Energy above the bulk and work function of single layers that contain tellurium

Below are 12 single layers that contain tellurium. For each one the table gives the energy above the bulk and work function, as calculated with PBE+D3(BJ) in VASP.

```
crystal     energy above the bulk (J/m²)  work function (eV)
NiTe                                0.88               4.582
Pt3Te2                              0.75               3.718
HfVTe4                              0.59               4.798
WMo3Te7Se                           0.59               4.362
W4Te7Se                             0.58               4.316
CuTe                                0.57               4.311
ZrTe2                               0.56               4.848
TiTaTe2S2                           0.54               4.644
HfTiTe2Se2                          0.52               4.945
NbAlTe4                             0.51               4.906
TaSnTe4                             0.50               4.975
LaYTe6                              0.44               4.857
```

On the whole, work function and energy above the bulk pull in opposite directions here: where the work function is larger, the energy above the bulk is usually lower. Exceptions exist. For NiTe, the work function is 4.582 eV and the energy above the bulk 0.88 J/m², for CuTe they are 4.311 eV and 0.57 J/m², so the work function of NiTe is larger while its energy above the bulk is higher. At the top end of the energy above the bulk range sits NiTe with 0.88 J/m², and at the bottom end sits LaYTe6 with 0.44 J/m².